# Computed minimum direct gaps of crystals of space group P4/mmm

Using LDA in GPAW 26.7.0, we calculated the minimum direct gaps of 15 crystals of space group P4/mmm, which the table below summarizes. All structures used here were relaxed beforehand with PBE. Unlike the other columns, the mean atomic mass is derived from the formula rather than calculated. Such calculations leave open whether each crystal can be prepared. Some of them exist only on paper.

| crystal | minimum direct gap (eV) | mean atomic mass (u) |
|---|---|---|
| BaHf2PbO6 | 3.4 | 79.8 |
| BaHf2SnO6 | 3.1 | 70.9 |
| KScSn2O6 | 1.9 | 41.7 |
| ScInN2 | 0.6 | 46.9 |
| Sr2TiSnO6 | 2.9 | 43.8 |
| SrCaZr2O6 | 3.5 | 40.6 |
| KScHf2O6 | 2.1 | 53.7 |
| Cs3K2Cl5 | 4.5 | 65.4 |
| Ca6BiPCl6 | 1.6 | 49.5 |
| LuY2ClO4 | 1.9 | 56.5 |
| SnPb3Te4 | 0.4 | 156.3 |
| LaScAl2O6 | 2.4 | 33.4 |
| LiGe2BiO6 | 1.5 | 45.7 |
| ZrHfO4 | 3.1 | 55.6 |
| LaYAl2O6 | 3.4 | 37.8 |

The minimum direct gap is largest for Cs3K2Cl5 (4.5 eV) and smallest for SnPb3Te4 (0.4 eV). In this table, the minimum direct gap and the mean atomic mass vary largely independently of each other.